**Crystals of space group P-62m compared by formation energy and mean nearest-neighbour distance**

Take 11 crystals of space group P-62m. Their formation energy and mean nearest-neighbour distance, as listed below, were obtained from SevenNet-0 calculations in SevenNet 0.13.0.

```
crystal    formation energy (eV/atom)  mean nearest-neighbour distance (Å)
Ca2AsH3O6                       -1.67                               1.4687
K5NaSe3                         -0.98                               3.1077
CrCoAs                          -0.24                               2.3840
Zr6Ga2Co                        -0.41                               2.7695
Hf5Cd                            0.02                               3.1278
Zr3Cu4Ge2                       -0.48                               2.5549
CrFeAs                          -0.18                               2.3896
TiWSi                           -0.58                               2.5814
ScRhGe                          -1.03                               2.6329
MnPdAs                          -0.26                               2.5887
ZrAlNi                          -0.66                               2.5913
```

In the table, Hf5Cd has the largest mean nearest-neighbour distance. That value is 3.1278 Å. At the other end sits Ca2AsH3O6, with 1.4687 Å. For these crystals, the formation energy and the mean nearest-neighbour distance show no clear link.